The table holds calculated volume per atom and net spin moment per atom outside the frozen 4f shells of 12 crystals that contain germanium. Method: PBE+U. Program: VASP. The mean atomic mass comes from the formula, not from the calculations.

| crystal | structure | mean atomic mass (u) | volume per atom (Å³) | net moment per atom, without frozen 4f (μB) |
|---|---|---|---|---|
| EuDy2Ge4 | Cmcm | 109.64 | 23.4 | 1.0 |
| Eu2ErRh2Ge2 | Pbcm | 117.47 | 22.5 | 2.0 |
| Eu2HoRh2Ge3 | Cmcm | 111.57 | 22.4 | 1.8 |
| EuDyCoGe2 | C2/m | 103.73 | 21.6 | 1.4 |
| SmEuPt2Ge2 | Pmmn | 139.62 | 21.3 | 1.2 |
| GdEr2OsGe3 | Cmcm | 128.56 | 20.9 | 1.1 |
| EuTmPd2Ge4 | Immm | 103.03 | 20.3 | 0.0 |
| EuTmIr2Ge4 | Immm | 124.48 | 19.9 | 0.9 |
| GdHoPt2Ge4 | C2/m | 125.36 | 19.8 | 0.0 |
| GdHo2Fe2Ge7 | Amm2 | 92.27 | 18.6 | 0.6 |
| GdTm2Mn6Ge6 | I4/mmm | 84.03 | 16.7 | 0.3 |
| Nd3Fe5GeO14 | P3 | 43.85 | 13.2 | 0.2 |

The mean net spin moment per atom outside the frozen 4f shells is 1.2 μB for the 7 crystals that contain europium. It is 0.4 μB for the rest. A larger net spin moment per atom outside the frozen 4f shells mostly goes with a larger volume per atom. EuDyCoGe2 does not follow this. Its net spin moment per atom outside the frozen 4f shells is larger than that of EuDy2Ge4, 1.4 μB against 1.0 μB. Yet its volume per atom is smaller: 21.6 Å³ against 23.4 Å³.